Volume per atom, density and formation energy of crystals of space group P6_3/mmc that contain hafnium

Below are 11 crystals of space group P6_3/mmc that contain hafnium with their volume per atom, density and formation energy. All values were calculated with PET-MAD-S 1.6 using UPET.

```
crystal   volume per atom (Å³)  density (g/cm³)  formation energy (eV/atom)
HfNb2C                   16.15             9.67                      -0.435
Hf2InC                   17.47            11.50                      -0.839
HfTaN2                   11.09            14.51                      -1.559
MgHfSi                   17.53             7.29                      -0.240
Zr3Hf                    23.36             8.04                      -0.011
Hf3Sb                    21.29            12.82                      -0.289
Hf2SN2                   14.19             9.76                      -2.028
Hf3C2                    15.27            12.17                      -0.801
HfRe2                    16.96            17.98                      -0.448
HfC                      14.92            10.60                      -0.875
Hf3Al3C5                 11.89             8.59                      -0.754
```

- Formation energy ranges from -2.028 eV/atom for Hf2SN2 to -0.011 eV/atom for Zr3Hf.
- The tendency is clear but not strict: a larger volume per atom usually means a higher formation energy.
- Hf2InC goes against this: its volume per atom is larger than that of HfNb2C (17.47 Å³ against 16.15 Å³), yet its formation energy is lower (-0.839 eV/atom against -0.435 eV/atom).